**Computed surface energy and work function in films that contain zirconium**

For this exercise I calculated the surface energy and work function of 10 films that contain zirconium with PBE, running Quantum ESPRESSO 7.5, and collected the results in the table below.

```
crystal	crystal structure	film	surface energy (J/m²)	work function (eV)
ZrHfSi4(010)	Amm2	3.7 Å	1.9	4.54
ZrPtSi2(100)	Pmn2_1	4.1 Å	1.2	4.47
Zr2Si3Ge(100)	C2	4.5 Å	1.3	3.91
ZrNbN2(11-20)	P-6m2	9.2 Å	2.3	3.80
ZrHf2C3(001)	Immm	14.9 Å	3.6	3.63
Zr2HfMoC4(010)	Cm	4.9 Å	3.0	3.61
Zr3Si2(100)	P4/mbm	7.1 Å	2.2	3.56
Zr4CoAu(100)	I422	6.7 Å	1.7	3.14
Zr2HfCN2(010)	Immm	4.6 Å	1.6	2.55
Zr5HfN6(100)	C2/m	6.9 Å	1.4	2.16
```

- The work function ranges from 2.16 eV for Zr5HfN6(100) up to 4.54 eV for ZrHfSi4(010).
- Surface energy does not follow work function here in any way I can make out.
- The work function of ZrHf2C3(001) (3.63 eV) is close to that of Zr3Si2(100) (3.56 eV). Their surface energies, 3.6 J/m² and 2.2 J/m², differ clearly.